# A table of crystals that contain gallium and their band gap and effective electron mass

For a first look at crystals that contain gallium, the table shows the band gap and effective electron mass of 13 of them, as calculated with rSCAN in VASP. Keep in mind that the structures were first relaxed with PBEsol, and only then were the values calculated with another method. The mean atomic mass only depends on which atoms are in the formula, so it is not part of the calculated results.

```json
[
  {"crystal": "GaInN2 (P6_3mc)", "band gap (eV)": 0.619, "mean atomic mass (u)": 53, "electron mass (mₑ)": 0.10},
  {"crystal": "GaIn3O6 (R32)", "band gap (eV)": 1.993, "mean atomic mass (u)": 51, "electron mass (mₑ)": 0.20},
  {"crystal": "AlGa2In3N6 (P31m)", "band gap (eV)": 0.964, "mean atomic mass (u)": 50, "electron mass (mₑ)": 0.13},
  {"crystal": "LuGa3O6 (Cm)", "band gap (eV)": 2.917, "mean atomic mass (u)": 48, "electron mass (mₑ)": 0.29},
  {"crystal": "Sr2GaSbO6 (Fm-3m)", "band gap (eV)": 1.755, "mean atomic mass (u)": 46, "electron mass (mₑ)": 0.22},
  {"crystal": "GdGa3O6 (Cm)", "band gap (eV)": 2.784, "mean atomic mass (u)": 46, "electron mass (mₑ)": 0.29},
  {"crystal": "Y2Ga3N5 (I4/mmm)", "band gap (eV)": 0.854, "mean atomic mass (u)": 46, "electron mass (mₑ)": 0.29},
  {"crystal": "Sc2GaInO6 (P-3m1)", "band gap (eV)": 2.773, "mean atomic mass (u)": 37, "electron mass (mₑ)": 0.32},
  {"crystal": "GaBP2 (P3m1)", "band gap (eV)": 0.537, "mean atomic mass (u)": 36, "electron mass (mₑ)": 0.32},
  {"crystal": "ScGa3O6 (R3)", "band gap (eV)": 4.017, "mean atomic mass (u)": 35, "electron mass (mₑ)": 0.33},
  {"crystal": "ScGa3O6 (Cm)", "band gap (eV)": 3.396, "mean atomic mass (u)": 35, "electron mass (mₑ)": 0.32},
  {"crystal": "AlGa3O6 (Cm)", "band gap (eV)": 3.354, "mean atomic mass (u)": 33, "electron mass (mₑ)": 0.30},
  {"crystal": "Al3Ga4N7 (R3m)", "band gap (eV)": 2.948, "mean atomic mass (u)": 33, "electron mass (mₑ)": 0.24}
]
```

Of all the crystals in the table, ScGa3O6 (R3) has the largest effective electron mass, 0.33 mₑ, and GaInN2 has the smallest, 0.10 mₑ. Crystals with a higher mean atomic mass mostly have a smaller effective electron mass. The trend is not followed by Sc2GaInO6 and Al3Ga4N7. The mean atomic mass of Sc2GaInO6 is higher (37 u, against 33 u for Al3Ga4N7), while the effective electron mass of Sc2GaInO6, at 0.32 mₑ, is larger than the 0.24 mₑ of Al3Ga4N7. The 4 crystals that contain indium have a mean effective electron mass of 0.19 mₑ. For the others, the mean is 0.29 mₑ.